The maximum zone-centre phonon frequency without LO shift, volume per atom and bulk modulus in the following table are calculated values. They were obtained with revPBE+D3(BJ) in CP2K for 8 crystals of four elements.

```
crystal     structure  max. phonon at Γ, no LO shift (cm⁻¹)  volume per atom (Å³)  bulk modulus (GPa)
SiGeSn2O8        P2/m                                 840.1                  10.5               170.6
Si3Ge2SnC2       P3m1                                 734.6                  16.7                93.4
Si3Ge2PbC2       P3m1                                 737.1                  17.2                82.5
Zn2Hg2SeS3       P3m1                                 334.3                  23.0                61.2
Cd3Hg2SeS4        R3m                                 296.1                  26.0                56.7
SrHgPBr          Pmm2                                 319.9                  28.5                24.9
CdHgTeSe         P3m1                                 166.8                  31.5                45.3
Cd2HgTe2Se      I-4m2                                 175.7                  32.4                45.4
```

The largest volume per atom in the table belongs to Cd2HgTe2Se and the smallest volume per atom to SiGeSn2O8. Crystals with a higher maximum zone-centre phonon frequency without LO shift tend to have a smaller volume per atom. Si3Ge2PbC2 and Si3Ge2SnC2 go against this tendency. The maximum zone-centre phonon frequency without LO shift is 737.1 cm⁻¹ for Si3Ge2PbC2 and 734.6 cm⁻¹ for Si3Ge2SnC2, so it is higher for Si3Ge2PbC2, but the volume per atom of Si3Ge2PbC2 is larger: 17.2 Å³ compared with 16.7 Å³. Keep in mind that these results do not show whether every crystal here can actually be made, and some are known only from calculations.